Listed below are 9 crystals that contain silver together with their elastic constant C33 and volume per atom, as calculated with PET-OMat-S using UPET 0.3.1.

```
crystal	C33 (GPa)	volume per atom (Å³)
GaAgSe2 (I-42d)	61	25.79
NiCu2Ag (P4/mmm)	168	12.97
AgGaS2 (P3m1)	159	19.45
CuAg2Ir3 (P3m1)	276	15.10
CuAgAuSn (P3m1)	141	20.25
K3Ag3Bi2 (P-6m2)	18	33.10
AlCd2AgO4 (I-42m)	104	14.94
Ti2Cu2Ag (R3m)	184	15.23
KAgCl2 (P-3m1)	49	26.65
```

- A crystal with a higher elastic constant C33 usually has a smaller volume per atom, with some exceptions.
- The comparison of AgGaS2 with AlCd2AgO4 departs from the trend: the elastic constant C33 is 159 GPa for AgGaS2 and 104 GPa for AlCd2AgO4, but the volume per atom is 19.45 Å³ and 14.94 Å³, so AgGaS2 has the larger value.
- CuAg2Ir3 and NiCu2Ag form a further exception: the higher elastic constant C33 belongs to CuAg2Ir3 (276 GPa compared with 168 GPa), yet its volume per atom is larger (15.10 Å³ compared with 12.97 Å³).
- The mean volume per atom is 15.89 Å³ among the 4 crystals that contain copper and 23.99 Å³ among the others.